This section turns to 17 crystals of two elements, whose densities of states at the Fermi level were computed with r2SCAN as implemented in VASP and are listed in the table that follows. The geometries were not relaxed anew here, but taken from an earlier relaxation with PBE. The column of mean atomic masses stands apart from the rest, as these values follow from the formula rather than from the calculations.

\begin{tabular}{lrr}
\hline
crystal & mean atomic mass (u) & DOS at the Fermi level (states/eV per atom) \\
\hline
Nb2S5 (C2/m) & 49.44 & 0.01 \\
Ge5Sn3 (Cm) & 89.91 & 0.04 \\
VN (WC type) & 32.47 & 0.10 \\
Ge5Pb3 (Cm) & 123.09 & 0.17 \\
Si2C (C2/m) & 22.73 & 0.18 \\
AlAg (Pmmn) & 67.43 & 0.22 \\
NbN (wurtzite) & 53.46 & 0.27 \\
TiSi2 (Fddd) & 34.68 & 0.36 \\
GeSb (rock salt) & 97.19 & 0.47 \\
CoAg (R-3m) & 83.40 & 0.50 \\
AuBi4 (P4/nbm) & 206.58 & 0.59 \\
Fe4C (Pm-3m) & 47.08 & 0.65 \\
Nb2S5 (Cmmm) & 49.44 & 0.65 \\
Nb2S5 (P2/m) & 49.44 & 0.67 \\
VN (P4/nmm) & 32.47 & 0.74 \\
RhRu (P2/m) & 101.99 & 1.05 \\
RhRu (CsCl type) & 101.99 & 1.49 \\
\hline
\end{tabular}

The highest density of states at the Fermi level in the table is found for RhRu (CsCl type), namely 1.49 states/eV per atom, and the lowest for Nb2S5 (C2/m), namely 0.01 states/eV per atom. For the crystals considered here, knowing the mean atomic mass says little about the density of states at the Fermi level, as no consistent relation between them can be seen.